The table lists the minimum optical phonon frequency, density and maximum zone-centre phonon frequency without LO shift of 9 crystals of space group P3m1, calculated with PET-OMat-S+D3(BJ) in UPET.

```
crystal      min. optical phonon at Γ (cm⁻¹)  density (g/cm³)  max. phonon at Γ, no LO shift (cm⁻¹)
Bi6TeSe5                                  18             8.20                                 166.5
GaInAs2                                   40             5.39                                 242.3
Zn3HgS4                                   31             5.20                                 345.0
AlIn2SbAs2                                36             5.13                                 343.1
GaAlSb2                                   40             4.87                                 318.0
CaMg2BiP                                 102             4.40                                 307.6
Zr2SeS3                                   34             4.40                                 340.5
Al2Ga4As3P3                               41             4.18                                 451.2
Zn2BeS3                                   62             3.71                                 596.1
```

The highest density belongs to Bi6TeSe5 (8.20 g/cm³), the lowest to Zn2BeS3 (3.71 g/cm³). In most pairs of crystals, the one with the higher density has the lower minimum optical phonon frequency. Compare GaInAs2 and Zr2SeS3: the density is 5.39 g/cm³ against 4.40 g/cm³, so higher for GaInAs2, but the minimum optical phonon frequency of GaInAs2, 40 cm⁻¹, is higher than the 34 cm⁻¹ of Zr2SeS3.

Whether every crystal here can be made is not shown by such calculations, and some exist only on paper.